For 7 crystals that contain sulfur, the table gives bulk modulus, effective hole mass, maximum zone-centre phonon frequency without LO shift and Poisson's ratio. The values come from PBE calculations run in VASP 6.6.1.

```
crystal	structure	bulk modulus (GPa)	hole mass (mₑ)	max. phonon at Γ, no LO shift (cm⁻¹)	Poisson's ratio
Be3HgS4	P3m1	76.4	0.694	625	0.2608
GaCuSeS	Cc	66.9	0.208	315	0.2936
MgZnCd2S4	I-4	57.9	0.421	339	0.3378
CaS	rock salt	57.5	0.506	215	0.2188
MgHgS2	P3m1	52.8	0.324	311	0.3540
BaNa2S2	P-3m1	34.2	0.994	217	0.2496
NaLiS	half-Heusler	32.9	0.908	260	0.3387
```

- Crystals with a higher maximum zone-centre phonon frequency without LO shift mostly have a higher bulk modulus as well.
- The trend does not hold for NaLiS and CaS. Although the maximum zone-centre phonon frequency without LO shift of NaLiS is higher (260 cm⁻¹ versus 215 cm⁻¹), its bulk modulus is lower (32.9 GPa versus 57.5 GPa).
- The highest bulk modulus in the table belongs to Be3HgS4, at 76.4 GPa, and the lowest to NaLiS, at 32.9 GPa.
- CaS and BaNa2S2 match closely in maximum zone-centre phonon frequency without LO shift (215 cm⁻¹, 217 cm⁻¹) and still differ clearly in bulk modulus (57.5 GPa, 34.2 GPa).